# Tabulated formation energy, Debye temperature and mean nearest-neighbour distance of crystals of space group I4/mmm

The following table contains calculated values of the formation energy, Debye temperature and mean nearest-neighbour distance for 13 crystals of space group I4/mmm. The calculations were performed in SevenNet with SevenNet-0.

| crystal | formation energy (eV/atom) | elastic Debye temperature (K) | mean nearest-neighbour distance (Å) |
|---|---|---|---|
| NbW2 | −0.17 | 210.80 | 2.75 |
| Li3AsO4 | −1.72 | 703.89 | 1.92 |
| Mg6CdO7 | −2.43 | 644.74 | 2.10 |
| Mg6ZnO7 | −2.53 | 719.77 | 2.12 |
| Cu4Ag5 | 0.09 | 217.77 | 2.64 |
| Ge3Te2Se | −0.13 | 255.51 | 2.87 |
| Hf2N2O | −2.22 | 241.39 | 2.03 |
| Na5Br4F | −1.76 | 207.21 | 2.71 |
| Zr4TiC2N3 | −1.38 | 623.53 | 2.23 |
| Hf2TiC2O | −1.50 | 499.14 | 2.20 |
| MgPd2Pt5 | −0.30 | 221.35 | 2.79 |
| Mg6HgO7 | −2.28 | 534.15 | 2.10 |
| Ca2Eu2As2O | −1.76 | 236.12 | 2.65 |

The highest Debye temperature in the table belongs to Mg6ZnO7 (719.77 K). The lowest belongs to Na5Br4F (207.21 K). As a rule, though not without exceptions, the crystals with the higher Debye temperature are those with the smaller mean nearest-neighbour distance. The tendency is not followed by Ge3Te2Se and Cu4Ag5. Here Ge3Te2Se has the higher Debye temperature, 255.51 K compared with 217.77 K, while its mean nearest-neighbour distance of 2.87 Å is larger than the value of 2.64 Å for Cu4Ag5.